**Crystals that contain zinc and their calculated elastic constant C44, elastic constant C12, elastic constant C11 and effective electron mass**

The table lists the elastic constant C44, elastic constant C12, elastic constant C11 and effective electron mass of 13 crystals that contain zinc, calculated with PBE in VASP 6.6.1.

```
crystal       structure  C44 (GPa)  C12 (GPa)  C11 (GPa)  electron mass (mₑ)
MgZnAl4O8         F-43m     139.24     145.15     266.17               0.354
ZnO         zinc blende      65.01     116.07     156.32               0.116
ZnSiN2             R-3m      52.88     124.05     507.06               0.431
ZnSnO3              R32      46.80     136.43     246.75               0.171
Zn5TeSe2S2        I-4m2      37.25      26.67     104.00               0.108
ZnF2             rutile      32.25      82.16     114.46               0.432
ZnSe           wurtzite      22.25      42.36      94.59               0.093
ZnCdSn2O6            R3      20.42     122.82     247.72               0.164
ZnSiO3              R-3      20.16     146.62     400.03               0.326
CdZnS2             P3m1      19.31      44.84      87.14               0.142
ZnCdSe2            P3m1      16.49      37.82      72.92               0.069
BaZnNF           P4/nmm      13.56      53.83     104.00               0.310
Mg2ZnHgTe4          R3m      12.05      25.54      57.39               0.074
```

A larger effective electron mass generally goes with a higher elastic constant C11 in this set. The tendency does not hold for ZnF2 relative to ZnCdSn2O6: with 0.432 mₑ against 0.164 mₑ, ZnF2 has the larger effective electron mass, but its elastic constant C11 of 114.46 GPa is lower than that of ZnCdSn2O6, 247.72 GPa. BaZnNF and ZnO do not follow the tendency either. The effective electron mass of BaZnNF (0.310 mₑ) is larger than that of ZnO (0.116 mₑ), and the elastic constant C11 of BaZnNF (104.00 GPa) is nevertheless lower than that of ZnO (156.32 GPa). For the 3 crystals that contain selenium, the effective electron mass averages 0.090 mₑ. The other crystals average 0.252 mₑ.